Here we list formation energy and density for 10 crystals of space group P6_3/mmc. The calculations used PET-OMAD-S and were run in UPET 0.3.1. Unlike the other values, the mean atomic mass does not come from the calculations. It is fixed by the formula.

| crystal | formation energy (eV/atom) | density (g/cm³) | mean atomic mass (u) |
|---|---|---|---|
| Rh3W | −0.306 | 14.762 | 123 |
| HgSn3 | 0.031 | 9.052 | 139 |
| Nb2GaC | −0.606 | 7.831 | 67 |
| LiMg2Pt | −0.482 | 5.966 | 63 |
| Ti2GaC | −0.834 | 5.522 | 44 |
| LiGaAs | −0.299 | 4.982 | 51 |
| LiInC | 0.683 | 4.817 | 45 |
| TiGe | −0.124 | 4.780 | 60 |
| Cs3AuS | −0.553 | 4.287 | 126 |
| Mg3Al | 0.013 | 2.026 | 25 |

Knowing the formation energy of a crystal here does not help predict its density.